**Minimum direct gap, mean nearest-neighbour distance and density of crystals that contain cadmium**

The table below gives the minimum direct gap, mean nearest-neighbour distance and density of 12 crystals that contain cadmium. All values were obtained from PBE+D3 calculations carried out in SIESTA.

```
crystal         structure  minimum direct gap (eV)  mean nearest-neighbour distance (Å)  density (g/cm³)
Cs2CdSnBr5Cl         Amm2                      1.7                                 2.98            4.344
CdTe          zinc blende                      0.8                                 2.84            5.645
Cd5SnSe4S2           P3m1                      0.8                                 2.62            5.155
Cd5HgSe4S2           P3m1                      0.4                                 2.59            5.825
Cd7Se2S5            I-4m2                      1.0                                 2.57            4.951
Cd4SeS3                Cm                      1.1                                 2.56            4.957
ZnCd5Se4S2           P3m1                      0.8                                 2.54            5.339
CdS           zinc blende                      1.3                                 2.53            4.829
MgZnCd2S4          P222_1                      2.0                                 2.43            3.953
ZnCd3S4             P-43m                      1.5                                 2.41            4.711
Ga2CdS4               I-4                      2.3                                 2.35            3.970
CdSnO3                R32                      0.4                                 2.15            6.878
```

Values of the density range from 3.953 g/cm³ for MgZnCd2S4 to 6.878 g/cm³ for CdSnO3. In general, the density tends to be lower where the minimum direct gap is larger. This tendency is not without exceptions. Cd4SeS3 has a larger minimum direct gap than Cd7Se2S5 (1.1 eV against 1.0 eV), yet its density is higher (4.957 g/cm³ against 4.951 g/cm³). The mean density is 4.854 g/cm³ for the 9 crystals that contain sulfur and 5.622 g/cm³ for those that do not.